## Calculated formation energy, band gap and volume per atom for crystals that contain cadmium

The table below contains 8 crystals that contain cadmium. For each of them it gives the formation energy, band gap and volume per atom, which were calculated with vdW-DF-C09 using SIESTA 5.4.2.

```
crystal    structure  formation energy (eV/atom)  band gap (eV)  volume per atom (Å³)
CdPbTeSe       P-6m2                       -0.20          0.000                  37.5
Cd4HgTe5          Cm                       -0.19          0.467                  33.9
Cd3Sn5Se8       Fmm2                       -0.31          0.000                  26.7
Cd3Sn5S8        Fmm2                       -0.46          0.000                  23.5
Mg4CdS5        I-4m2                       -1.46          2.738                  23.4
CdS             Cmcm                       -0.60          0.191                  21.0
Cd3Sn5O8        Fmm2                       -1.19          0.000                  17.2
CdMoSnO6        P312                       -1.83          1.636                  12.7
```

- CdPbTeSe has the largest volume per atom in this set, 37.5 Å³, while CdMoSnO6 has the smallest, 12.7 Å³.
- In most cases, a crystal whose volume per atom is larger also has a formation energy that is higher, although there are exceptions.
- CdPbTeSe and Cd4HgTe5 go against this tendency. The volume per atom of CdPbTeSe (37.5 Å³) is larger than that of Cd4HgTe5 (33.9 Å³), yet its formation energy (-0.20 eV/atom) is lower than the formation energy of Cd4HgTe5 (-0.19 eV/atom).